# Calculated mean nearest-neighbour distance and work function of films that contain germanium

The mean nearest-neighbour distance and work function of 12 films that contain germanium appear in the table that follows. They come from calculations with PBE, carried out in the unnamed plane-wave code.

```
crystal             crystal structure                     film  mean nearest-neighbour distance (Å)  work function (eV)
GeC(11-20)                       R-3m                   16.3 Å                               1.7570                4.42
Si5GeC2(010)                       Cm                    3.5 Å                               1.9015                4.77
Ge3C(11-20)                     P-6m2                    3.6 Å                               2.0631                4.34
Ni2PdPtSi2Ge2(010)                  –  12 Å, Pd at the surface                               2.3788                4.29
Cu2GeSe3(100)                    Imm2                   10.1 Å                               2.3861                4.96
CoIrSiGe(100)                    P2_1                    9.4 Å                               2.3881                4.57
SiGe2Pb(010)                       Cm                    8.4 Å                               2.5232                4.56
W2MoSi4Ge2(010)                  Imm2                   19.6 Å                               2.6026                4.83
Mo3Si2Ge4(001)                      –  12 Å, Si at the surface                               2.6078                4.42
LaSiGe(100)                     I-4m2                    6.4 Å                               2.6885                3.49
Mo3Ge4As2(001)                      –  12 Å, As at the surface                               2.7107                4.70
Ge2BiSbTe5(010)                    Cm                    9.2 Å                               2.8239                4.62
```

The work function does not follow the mean nearest-neighbour distance in any obvious way here.